We calculated the mean nearest-neighbour distance and work function of 8 films with (100) faces with PBEsol, using the unnamed plane-wave code. The results are listed below.

```
crystal	crystal structure	film	mean nearest-neighbour distance (Å)	work function (eV)
EuMnCoAs2(100)	I-4m2	5.9 Å	2.44	3.8
NiIr2Si6(100)	I4/mmm	7.9 Å	2.36	4.9
PaPbSb(100)	–	9 Å, Pb at the surface	3.07	3.9
HfGeTe(100)	P4/nmm	5.8 Å	2.81	4.4
LaSi2(100)	I4_1/amd	4.3 Å	2.55	3.0
ThCu2Si2(100)	I4/mmm	4.1 Å	2.48	4.1
SrCu2Sb2(100)	P4/nmm	11.3 Å	2.71	3.9
ZrHfTi2N2(100)	Cmmm	3.5 Å	2.09	3.8
```

The work function is largest for NiIr2Si6(100), at 4.9 eV, and smallest for LaSi2(100), at 3.0 eV. Sorting the rows by mean nearest-neighbour distance leaves the work function without any recognisable pattern.